Below are 6 crystals that contain arsenic. The columns give their band gap and effective hole mass. These values come from mTASK calculations in VASP 6.6.1. The geometry of each crystal was first relaxed with HSE06. The mean atomic mass is not a calculated result. It follows from the formula.

\begin{tabular}{lrrr}
\hline
crystal & band gap (eV) & hole mass (mₑ) & mean atomic mass (u) \\
\hline
MgGeAsP (I2\_12\_12\_1) & 2.3 & 0.32 & 50.7 \\
Cd2Si2AsP3 (C2) & 2.3 & 0.31 & 56.1 \\
Mg2SiSnAs4 (I-4) & 2.2 & 0.39 & 61.9 \\
Mg2Ge2SbAs2P (C2) & 1.9 & 0.27 & 62.1 \\
ScAlGa4In2As8 (Pm) & 1.1 & 0.26 & 73.7 \\
Cd2Sn2AsP3 (C2) & 1.2 & 0.19 & 78.8 \\
\hline
\end{tabular}

The band gap mostly falls as the mean atomic mass grows. A few crystals may break this pattern. Compare Cd2Sn2AsP3 with ScAlGa4In2As8. The mean atomic mass is higher for Cd2Sn2AsP3, at 78.8 u against 73.7 u. The band gap of Cd2Sn2AsP3, 1.2 eV, is nevertheless larger than that of ScAlGa4In2As8, 1.1 eV. The 3 crystals that contain magnesium have a mean band gap of 2.1 eV. The remaining crystals average 1.5 eV.